## Data on volume per atom and formation energy for crystals that contain silicon

The table lists the volume per atom and formation energy of 11 crystals that contain silicon, calculated with optB88-vdW in CP2K 2026.2. The mean atomic mass is not a calculated result but follows from the chemical formula.

```
crystal            volume per atom (Å³)  mean atomic mass (u)  formation energy (eV/atom)
TiVSi2Ge2 (C2)                     14.9                    50                       -0.19
HfSiGe (Fdd2)                      17.4                    93                       -0.35
SrSi2 (I4_1/amd)                   22.9                    48                       -0.34
ZrSi2N4 (P2_1/m)                   12.6                    29                       -1.23
Ta2W2Si5Ge3 (Pm)                   15.2                    91                       -0.03
Ti6AlSiC4 (P-6m2)                  12.4                    33                       -0.91
ZnSi4PbN2 (P-6m2)                  16.9                    52                        0.21
Ta6AlSiC4 (P-6m2)                  13.1                    99                       -0.64
Si3Ge5Sn3C (P3m1)                  23.8                    68                        0.28
Si4Ge3C (P-43m)                    18.6                    43                        0.22
V2W2Si5Ge3 (Pm)                    14.3                    69                       -0.03
```

In most cases, the formation energy is higher where the volume per atom is larger. HfSiGe departs from this trend: its volume per atom of 17.4 Å³ exceeds the 14.3 Å³ of V2W2Si5Ge3, yet its formation energy of -0.35 eV/atom is lower than the -0.03 eV/atom of V2W2Si5Ge3. A further exception is SrSi2: its volume per atom is larger than that of ZnSi4PbN2 (22.9 Å³ against 16.9 Å³), yet its formation energy is lower (-0.34 eV/atom against 0.21 eV/atom). With 23.8 Å³, Si3Ge5Sn3C shows the largest volume per atom. Ti6AlSiC4 shows the smallest, with 12.4 Å³.